Calculated Sommerfeld coefficient and quasiparticle mass enhancement of crystals that contain platinum

For 11 crystals that contain platinum, we calculated the Sommerfeld coefficient and quasiparticle mass enhancement with PBEsol+DMFT as implemented in w2dynamics 1.1.5 on the bands of Quantum ESPRESSO 7.5. The crystal structures had been relaxed beforehand with a different method, PBEsol. The calculations assume a paramagnet at 600 K. The calculations do not provide the mean atomic mass. It is obtained from the formula of each crystal.

| crystal | mean atomic mass (u) | Sommerfeld coefficient γ (mJ/(K²·mol of atoms)) | mass enhancement |
|---|---|---|---|
| VPt4 (I4/m) | 166.25 | 3.5 | 1.10 |
| PtRu (P4/mmm) | 148.07 | 3.6 | 1.19 |
| CoPtMo2 (I4/mmm) | 111.48 | 2.6 | 1.28 |
| PdPt3Se8 (R-3) | 110.29 | 1.2 | 1.01 |
| Ni2PtRu3 (Pmma) | 102.61 | 4.5 | 1.36 |
| Ba2NiPtSe6 (P-3m1) | 100.23 | 0.7 | 1.08 |
| Ni3Pt (Cu3Au type) | 92.79 | 9.5 | 1.95 |
| Co7Pt (Fm-3m) | 75.95 | 14.1 | 2.31 |
| Co8Pt (I4/mmm) | 74.06 | 12.6 | 2.17 |
| CoCu3Pt4O8 (R-3m) | 72.37 | 4.3 | 2.13 |
| Al5Co4Pt (P4/mmm) | 56.57 | 0.9 | 1.33 |

There is a tendency for the Sommerfeld coefficient to be larger where the quasiparticle mass enhancement is larger. The tendency does not hold for Al5Co4Pt and VPt4. Although Al5Co4Pt has a larger quasiparticle mass enhancement, 1.33 compared with 1.10, its Sommerfeld coefficient of 0.9 mJ/(K²·mol of atoms) is smaller than the 3.5 mJ/(K²·mol of atoms) of VPt4. The quasiparticle mass enhancement is largest for Co7Pt and smallest for PdPt3Se8. Despite a similar quasiparticle mass enhancement, 2.17 for Co8Pt and 2.13 for CoCu3Pt4O8, the two crystals differ clearly in Sommerfeld coefficient: 12.6 mJ/(K²·mol of atoms) against 4.3 mJ/(K²·mol of atoms).